## Results for crystals of space group P3m1: elastic constant C33, elastic constant C13 and bulk modulus

Calculated values of elastic constant C33, elastic constant C13 and bulk modulus follow for 16 crystals of space group P3m1. Method: PET-OMat-S. Program: UPET.

| crystal | C33 (GPa) | C13 (GPa) | bulk modulus (GPa) |
|---|---|---|---|
| CoNi3Cu8Ag4 | 219.83 | 84.1 | 134 |
| MoSiN2 | 411.26 | 99.8 | 238 |
| InNi3AuBi | 168.59 | 86.0 | 116 |
| Mg2Cd2TeS3 | 68.90 | 35.1 | 46 |
| Al2Fe6Si3Sn | 290.19 | 68.2 | 159 |
| TiTa2Co8Mo | 336.01 | 119.8 | 199 |
| ZrNb2Mo3N6 | 376.79 | 175.5 | 264 |
| Li3Cu5 | 129.81 | 34.0 | 71 |
| ZrWN | 393.63 | 161.1 | 223 |
| MnCrBiP | 132.68 | 33.8 | 63 |
| SiSn2 | 91.70 | 22.1 | 44 |
| Mg2ZnCdO4 | 172.16 | 83.8 | 109 |
| AlGaIn6N8 | 241.30 | 76.6 | 132 |
| AlGaIn2As4 | 113.25 | 26.7 | 54 |
| ZrNb4CrN6 | 360.81 | 206.4 | 261 |
| TiNbN2 | 330.25 | 191.9 | 209 |

ZrNb4CrN6 has the highest elastic constant C13 in the table, at 206.4 GPa, and SiSn2 the lowest, at 22.1 GPa. The elastic constant C13 and the bulk modulus broadly rise together in this table.

InNi3AuBi goes against this. Its elastic constant C13 is higher than that of Al2Fe6Si3Sn (86.0 GPa against 68.2 GPa), yet its bulk modulus is lower (116 GPa against 159 GPa). Mean elastic constant C13: 191.3 GPa for the 3 crystals that contain niobium, 71.6 GPa for the rest. Some of these crystals exist only on paper. Calculations of this sort do not show whether they can all be made.